We calculate the volume per atom, formation energy and density of 10 crystals of four elements with r2SCAN, running the unnamed code, and collect the results in this table. The formula alone fixes the mean atomic mass, so this column is not a calculated result.

| crystal | structure | mean atomic mass (u) | volume per atom (Å³) | formation energy (eV/atom) | density (g/cm³) |
|---|---|---|---|---|---|
| Al2W2SO7 | Imm2 | 47 | 11.199 | −2.205 | 7.0 |
| ZrHfTiN3 | C2/c | 60 | 11.142 | −1.894 | 8.9 |
| YSc2GaN4 | I4/mmm | 38 | 11.871 | −1.513 | 5.3 |
| MgZn2Sn3O6 | P3m1 | 51 | 16.353 | −1.446 | 5.1 |
| TiNb2CN2 | P3m1 | 46 | 10.530 | −1.195 | 7.2 |
| Ta2WMoN4 | Amm2 | 87 | 10.450 | −0.819 | 13.9 |
| HfTa2Nb2C5 | Imm2 | 79 | 11.411 | −0.816 | 11.4 |
| AlGaInAs3 | Cc | 73 | 24.538 | −0.485 | 4.9 |
| Cu2Ag2SO | Cmm2 | 65 | 18.400 | −0.252 | 5.9 |
| Ag2HgGeSe4 | I-42m | 101 | 26.601 | −0.248 | 6.3 |

In most cases, a crystal whose density is higher has a smaller volume per atom. Ag2HgGeSe4 breaks the pattern relative to MgZn2Sn3O6. Its density is higher (6.3 g/cm³ against 5.1 g/cm³), while its volume per atom is larger (26.601 Å³ against 16.353 Å³).

Density equals mean atomic mass over volume per atom. The volume per atom is larger for Ag2HgGeSe4, but its mean atomic mass of 101 u exceeds the 51 u of MgZn2Sn3O6, so Ag2HgGeSe4 has the higher density. HfTa2Nb2C5 also breaks the tendency: its density of 11.4 g/cm³ is higher than the 7.2 g/cm³ of TiNb2CN2, yet its volume per atom of 11.411 Å³ is larger than the 10.530 Å³ of TiNb2CN2. HfTa2Nb2C5 is denser than TiNb2CN2 despite taking more volume per atom. The reason is the mean atomic mass, 79 u for HfTa2Nb2C5 against 46 u for TiNb2CN2. For the 4 crystals that contain nitrogen, the volume per atom averages 10.998 Å³, compared with 18.084 Å³ for the rest. Whether all of these crystals can be made lies outside what these calculations show. Some are known only on paper.